Calculated minimum direct gaps of crystals of four elements

The table below gives the calculated minimum direct gaps of 8 crystals of four elements, obtained with HSE06 in Quantum ESPRESSO 7.5. All structures were relaxed with PBE before these calculations. Note on the columns: the mean atomic mass is taken from the formula, not calculated.

```
crystal             minimum direct gap (eV)  mean atomic mass (u)
CsLuS2O8 (C2/m)                         7.4                  41.7
MgH4Cl2O2 (C2/m)                        6.9                  14.6
LaYAl2O6 (R32)                          6.2                  37.8
LaScAl2O6 (R32)                         5.5                  33.4
Ba2ZrTiO6 (P4/mmm)                      3.7                  51.0
Na2YAuCl6 (Fm-3m)                       3.7                  54.5
La3AgSiS7 (P6_3)                        3.1                  64.8
Sr2ScTaO6 (Pmm2)                        3.0                  49.7
```

In most cases a crystal with a higher mean atomic mass has a smaller minimum direct gap. Compare CsLuS2O8 and LaScAl2O6: 41.7 u against 33.4 u for the mean atomic mass, but 7.4 eV against 5.5 eV for the minimum direct gap, so the minimum direct gap of CsLuS2O8 is larger despite its higher mean atomic mass.